The table lists the mean nearest-neighbour distance and surface energy of 9 films with (001) faces that contain indium, calculated with PET-MAD-S 1.6 in UPET.

| crystal | crystal structure | film | mean nearest-neighbour distance (Å) | surface energy (J/m²) |
|---|---|---|---|---|
| Sc2InN3(001) | Immm | 14.4 Å | 2.1829 | 2.866 |
| GaInO3(001) | C2/m | 11.8 Å | 1.8882 | 1.576 |
| In2MoO6(001) | P4_2/mnm | 19.3 Å | 1.9603 | 1.433 |
| YInN2(001) | I4_1/amd | 9.3 Å | 2.3058 | 1.153 |
| ScInN2(001) | I4_1/amd | 6.8 Å | 2.2147 | 1.145 |
| InN(001) | rock salt | 18.6 Å | 2.3157 | 0.952 |
| In(001) | bcc | 11.5 Å | 3.2024 | 0.475 |
| InAs(001) | rock salt | 16.9 Å | 2.7880 | 0.391 |
| InCl(001) | Cmcm | 9.0 Å | 2.8193 | 0.148 |

Surface energy ranges from 0.148 J/m² for InCl(001) to 2.866 J/m² for Sc2InN3(001). As a rule, a higher surface energy goes with a smaller mean nearest-neighbour distance, though not in every case. The tendency fails for Sc2InN3(001) and GaInO3(001). Although Sc2InN3(001) has the higher surface energy (2.866 J/m² against 1.576 J/m²), its mean nearest-neighbour distance is larger (2.1829 Å against 1.8882 Å). The mean surface energy is 1.529 J/m² among the 4 crystals that contain nitrogen and 0.805 J/m² among the rest.